Minimum direct gaps in crystals of space group C2

None of the numbers in this table were measured. They are the minimum direct gaps of 14 crystals of space group C2, computed with PBE0@PBE in GPAW 26.7.0. The atomic positions and cell shapes come from an earlier relaxation with PBEsol, a different method from the one used for the values themselves. The mean atomic mass in the table is not a result of the calculations. It follows directly from the chemical formula.

```
crystal     mean atomic mass (u)  minimum direct gap (eV)
BPO4                          18                      6.7
GeC3O8                        20                      7.1
SiO2                          20                      8.3
Si2GeO6                       25                      7.7
ZrSi2O6                       27                      8.0
SiGeSn2O8                     39                      5.2
AuAsP2O7                      41                      4.8
AuSbP2O7                      45                      4.7
KLiTa2O6                      50                      7.0
AuBiP2O7                      53                      5.3
Nb2ZnCdS7                     53                      2.3
K2Hg3Si2S8                    66                      3.9
Al3In2As5                     69                      2.4
K2Hg3Pb2S8                    90                      2.8
```

The minimum direct gap ranges from 2.3 eV for Nb2ZnCdS7 up to 8.3 eV for SiO2. On the whole, the minimum direct gap and the mean atomic mass move in opposite directions: where the minimum direct gap is larger, the mean atomic mass is usually lower.

Compare ZrSi2O6 and BPO4: the minimum direct gap is larger for ZrSi2O6 (8.0 eV, against 6.7 eV), while the mean atomic mass is higher (27 u, against 18 u). Of the crystals in the table, 10 contain oxygen. Their mean minimum direct gap is 6.5 eV, against 2.8 eV for the others.